Calculations with PBE+D3(BJ) in VASP provide the effective hole mass and band gap of 13 crystals of space group P3m1 that contain sulfur, which are set out in the table below. The mean atomic mass listed in the table is not a result of the calculations but follows directly from the chemical formula. As is usual for PBE+D3(BJ), the calculated band gaps are likely to be somewhat smaller than measured values.

| crystal | hole mass (mₑ) | mean atomic mass (u) | band gap (eV) |
|---|---|---|---|
| GaIn3Te2S2 | 0.23 | 92 | 0.38 |
| ZrHfSn3Se5S5 | 0.34 | 79 | 0.39 |
| ZrHf2Se2S4 | 0.30 | 82 | 0.42 |
| ZrHfSn2Se2S6 | 0.31 | 71 | 0.43 |
| Ga2In6Se5S3 | 0.18 | 82 | 0.46 |
| Hf2Sn3Se5S5 | 0.34 | 85 | 0.46 |
| Ga3In5Se6S2 | 0.20 | 83 | 0.52 |
| Ga6In2Se5S3 | 0.26 | 71 | 0.77 |
| Al6In2Te2Se3S3 | 0.67 | 61 | 0.78 |
| ZrSnS4 | 0.81 | 56 | 0.89 |
| Al2In2Se3S | 0.34 | 69 | 1.02 |
| AlGa3SeS3 | 0.43 | 51 | 1.41 |
| MgZn3Se2S2 | 0.35 | 55 | 1.77 |

Broadly speaking, the mean atomic mass falls as the effective hole mass rises in this set, so that crystals with a larger effective hole mass mostly show a lower mean atomic mass. Hf2Sn3Se5S5 runs against this tendency: its effective hole mass of 0.34 mₑ is larger than that of Ga6In2Se5S3 (0.26 mₑ), yet its mean atomic mass, 85 u, is higher than the 71 u found for Ga6In2Se5S3.

A further exception is found for GaIn3Te2S2 and Ga2In6Se5S3. Of the two, GaIn3Te2S2 has the larger effective hole mass (0.23 mₑ against 0.18 mₑ), yet its mean atomic mass of 92 u is higher than the 82 u of Ga2In6Se5S3. Of all the crystals listed, ZrSnS4 shows the largest effective hole mass (0.81 mₑ), while the smallest effective hole mass belongs to Ga2In6Se5S3 (0.18 mₑ).